**Calculated density, Fermi velocity, density of states near the Fermi level and mean nearest-neighbour distance for crystals that contain hafnium**

The 9 crystals that contain hafnium in the table come with their density, Fermi velocity, density of states near the Fermi level and mean nearest-neighbour distance. These are PBE results from Quantum ESPRESSO 7.5.

```
crystal     structure  density (g/cm³)  mean Fermi velocity (×10⁵ m/s)  DOS within 0.2 eV of the Fermi level (states/eV per atom)  mean nearest-neighbour distance (Å)
HfB         rock salt             11.1                             6.8                                                       0.56                               2.4199
HfMo             Cmmm             12.4                             5.3                                                       1.07                               2.7916
HfCd           P4/nmm             11.1                             4.4                                                       0.58                               3.0730
Zr3Hf      Cu3Au type              8.2                             4.4                                                       1.49                               3.1929
HfPt             Cmcm             16.4                             4.2                                                       0.49                               2.7479
HfTiCN           P3m1              9.4                             4.1                                                       0.39                               2.2087
Hf2CO           P-3m1             12.9                             3.8                                                       0.25                               2.2817
HfAu2          I4/mmm             17.0                             3.1                                                       0.51                               2.9181
HfMoSi   half-Heusler              8.6                             2.4                                                       0.80                               2.6646
```

The density of states near the Fermi level ranges from 0.25 states/eV per atom for Hf2CO to 1.49 states/eV per atom for Zr3Hf. The mean nearest-neighbour distance tends to follow the density of states near the Fermi level. Higher values of one mostly come with higher values of the other. The tendency does not hold for HfMoSi compared with HfAu2. HfMoSi has the higher density of states near the Fermi level, 0.80 states/eV per atom against 0.51 states/eV per atom. Its mean nearest-neighbour distance of 2.6646 Å is still smaller than the 2.9181 Å of HfAu2.